Each row of the table is one of 13 antimony-doped crystals, and the columns give the distance to the site's neighbours and change in volume per atom. These numbers were not measured but calculated, with MACE-MPA-0+D3(BJ) in MACE.

| crystal | crystal structure | defect | mean distance to neighbours (Å) | change in volume (%) |
|---|---|---|---|---|
| Bi2SeO2 | I4/mmm | Sb-doped, cell of 25 atoms | 3.564 | 1.33 |
| MgTiAu2Ge2 | R3m | Sb-doped, cell of 24 atoms | 2.985 | 2.07 |
| Sn4Se7S | P3m1 | Sb-doped, cell of 36 atoms | 2.978 | −1.08 |
| Cs2SnI5Br | I4mm | Sb-doped, cell of 36 atoms | 2.971 | 1.04 |
| GaIn3As4 | R3m | Sb-doped, cell of 32 atoms | 2.703 | 1.20 |
| ZrPtSi | half-Heusler | Sb-doped, cell of 24 atoms | 2.688 | 1.70 |
| Al4CdP4Se | R3m | Sb-doped, cell of 40 atoms | 2.683 | 0.89 |
| PtS2 | CdI2 type | Sb-doped, cell of 27 atoms | 2.630 | 2.69 |
| Ga2SeS | P3m1 | Sb-doped, cell of 48 atoms | 2.610 | 0.18 |
| ZnS | P6_3mc | Sb-doped, cell of 48 atoms | 2.513 | 1.31 |
| Ba2ZrSnO6 | Fm-3m | Sb-doped, cell of 40 atoms | 2.026 | −0.20 |
| Si3Ge3N8 | P-6 | Sb-doped, cell of 28 atoms | 1.967 | 2.33 |
| Si3N4 | P31c | Sb-doped, cell of 28 atoms | 1.964 | 4.07 |

Of all the crystals in the table, Sb-doped Bi2SeO2 has the largest distance to the site's neighbours, at 3.564 Å, and Sb-doped Si3N4 has the smallest distance to the site's neighbours, at 1.964 Å. Sorting the crystals by change in volume per atom does not bring any order into the distance to the site's neighbours. In this table, the two properties are not clearly related.